### Surface energy, work function, mean nearest-neighbour distance and density of states near the Fermi level of films that contain nickel

We collect here the surface energy, work function, mean nearest-neighbour distance and density of states near the Fermi level of 12 films that contain nickel. AM05 calculations in SIESTA provide every value.

| crystal | crystal structure | film | surface energy (J/m²) | work function (eV) | mean nearest-neighbour distance (Å) | DOS within 0.2 eV of the Fermi level (states/eV per atom) |
|---|---|---|---|---|---|---|
| NiSi(110) | P2_13 | 9.6 Å | 1.44 | 4.65 | 2.2999 | 0.406 |
| NiRu2(11-20) | P-3m1 | 3.9 Å | 3.14 | 3.95 | 2.4252 | 1.387 |
| MnCoNiPd(110) | Pmm2 | 8.6 Å | 2.13 | 4.63 | 2.4305 | 0.992 |
| FeNi(110) | P4/mmm | 8.7 Å | 3.00 | 4.34 | 2.4337 | 0.876 |
| LaNi2Ge2(100) | I4/mmm | 6.2 Å | 1.61 | 3.49 | 2.4595 | 0.729 |
| NiCu3(111) | Cu3Au type | 8.2 Å | 2.18 | 4.81 | 2.4597 | 0.510 |
| Al3Ni2(0001) | R-3m | 9.9 Å | 1.32 | 4.07 | 2.4900 | 0.467 |
| NiRu(101) | P4/mmm | 10.5 Å | 2.56 | 4.99 | 2.4970 | 1.489 |
| NiCuSb2(10-10) | P-3m1 | 14.0 Å | 0.94 | 4.33 | 2.5339 | 0.442 |
| NiCu2Sn(010) | P2_1/m | 6.4 Å | 1.48 | 4.53 | 2.5457 | 0.538 |
| InNi2Sb(100) | Pmn2_1 | 5.7 Å | 1.36 | 4.32 | 2.5473 | 0.635 |
| Y2AlNi2(100) | Immm | 8.3 Å | 1.68 | 3.12 | 2.5644 | 0.874 |

The density of states near the Fermi level and the surface energy mostly rise together in this table. One exception involves LaNi2Ge2(100) and NiCu3(111). Although LaNi2Ge2(100) has the higher density of states near the Fermi level, with 0.729 states/eV per atom against 0.510 states/eV per atom, its surface energy of 1.61 J/m² is lower than that of NiCu3(111), 2.18 J/m². Of the crystals in the table, 3 contain copper. Their mean density of states near the Fermi level is 0.497 states/eV per atom, against 0.873 states/eV per atom for the remainder.